## Crystals that contain tellurium, calculated band gaps

Logged here are 14 crystals that contain tellurium with their band gaps, computed at the PBEsol+D3(BJ) level using VASP 6.6.1. The crystal structures had been relaxed beforehand with PBEsol. The column of mean atomic mass comes from the chemical formula, not from the calculations.

```
crystal              mean atomic mass (u)  band gap (eV)
Na2Li2TeSe (R3m)                       44            2.1
LiTeH (Pmc2_1)                         45            1.9
K4TeSe (R-3m)                          60            2.0
Zn5TeSeS3 (P1)                         63            1.6
Zn5Te2S3 (C2)                          68            1.5
Mg2Cd2TeSeS2 (Cmm2)                    68            1.2
Zn2TeS (P3m1)                          73            0.3
MgCdTeS (Pmm2)                         74            1.1
CaTe (rock salt)                       84            1.3
TeSe5 (P1)                             87            0.2
In2TeS (R-3m)                          97            0.0
In2Te (C2/m)                          119            0.0
Te5Se (P1)                            119            0.0
HgCdTe2 (P3m1)                        142            0.0
```

Band gap and mean atomic mass broadly run against each other here: a larger band gap usually comes with a lower mean atomic mass. It does not hold for CaTe against Zn2TeS: band gap 1.3 eV against 0.3 eV, but mean atomic mass 84 u against 73 u, so the mean atomic mass of CaTe is higher.

Expect the PBEsol+D3(BJ) band gaps to fall short of measured values, as they usually do.